This memo covers 10 films that contain arsenic. Their minimum direct gap and ionisation energy were calculated with GPAW 26.7.0 using PBE+D3, and the results are tabulated below. The crystal structures were relaxed beforehand with PBE.

| crystal | crystal structure | film | minimum direct gap (eV) | ionisation energy (eV) |
|---|---|---|---|---|
| InAs(110) | zinc blende | 13.1 Å | 0.546 | 4.8 |
| Ga2InSbAs2(11-20) | P3m1 | 10.7 Å | 0.681 | 4.8 |
| In3SbAsP(11-20) | P3m1 | 8.9 Å | 0.896 | 4.7 |
| Ge15As2N18(0001) | – | 8 Å, As at the surface | 0.936 | 5.3 |
| AlGaSbAs(11-20) | P3m1 | 8.5 Å | 1.180 | 4.9 |
| Al2SbAs(11-20) | R3m | 8.5 Å | 1.332 | 4.9 |
| Al6As5P(010) | Cm | 18.1 Å | 1.525 | 5.4 |
| Ga3As2P(100) | Imm2 | 4.0 Å | 1.859 | 5.4 |
| GaInAsP(11-20) | P3m1 | 4.1 Å | 1.929 | 5.5 |
| Mg2AsI(11-20) | R3m | 4.5 Å | 2.370 | 5.3 |

A higher ionisation energy tends to go with a larger minimum direct gap, although not in every case. This does not hold for every pair. Ge15As2N18(0001) has the higher ionisation energy (5.3 eV against 4.9 eV for Al2SbAs(11-20)), yet its minimum direct gap is smaller: 0.936 eV against 1.332 eV. The minimum direct gap ranges from 0.546 eV for InAs(110) to 2.370 eV for Mg2AsI(11-20).